### Crystals that contain oxygen: effective hole mass and volume per atom

The table lists effective hole mass and volume per atom for 9 crystals that contain oxygen. All values were calculated with PBE+U in SIESTA.

| crystal | hole mass (mₑ) | volume per atom (Å³) |
|---|---|---|
| Cs2BaV4O12 (P4/mmm) | 2.8 | 20.4 |
| Cs2SrV4O12 (P4/mmm) | 2.7 | 19.3 |
| BaSrSnPbO6 (P3m1) | 2.3 | 18.6 |
| VCdBiO6 (P-1) | 1.4 | 14.1 |
| HfTiPb2O6 (R3m) | 0.6 | 13.7 |
| LuV2BiO8 (I-4) | 1.4 | 12.6 |
| VZn2AsO7 (C2/m) | 2.2 | 12.5 |
| Li8HfO6 (R-3) | 1.2 | 9.2 |
| TaNbH2O6 (R3) | 1.0 | 9.2 |

For Cs2BaV4O12, the effective hole mass is 2.8 mₑ. No other crystal in the table reaches this value. At the other end, HfTiPb2O6 has the smallest effective hole mass, 0.6 mₑ. Crystals with a larger effective hole mass mostly have a larger volume per atom as well. The tendency does not hold for every pair. For VZn2AsO7, the effective hole mass is larger than for HfTiPb2O6 (2.2 mₑ and 0.6 mₑ), but the volume per atom is smaller (12.5 Å³ and 13.7 Å³). Averaged over the 5 crystals that contain vanadium, the effective hole mass is 2.1 mₑ. Averaged over the others, it is 1.3 mₑ.